# Crystals of space group P3m1 that contain bromine: minimum direct gaps

We report the minimum direct gaps of 6 crystals of space group P3m1 that contain bromine, calculated at the PBE0@PBE level with GPAW 26.7.0. The structures used here come from relaxations with rev-vdW-DF2. No calculation enters the mean atomic mass, which is fixed by the formula.

\begin{tabular}{lrr}
\hline
crystal & mean atomic mass (u) & minimum direct gap (eV) \\
\hline
BaIBr & 115 & 5.7 \\
CdPb2Br6 & 112 & 3.8 \\
SnIBr & 109 & 3.2 \\
CdIBr & 106 & 3.8 \\
SrIBr & 98 & 5.8 \\
GeIBr & 93 & 3.5 \\
\hline
\end{tabular}

The largest minimum direct gap in the table belongs to SrIBr (5.8 eV), the smallest to SnIBr (3.2 eV). In this set, minimum direct gap and mean atomic mass appear unrelated.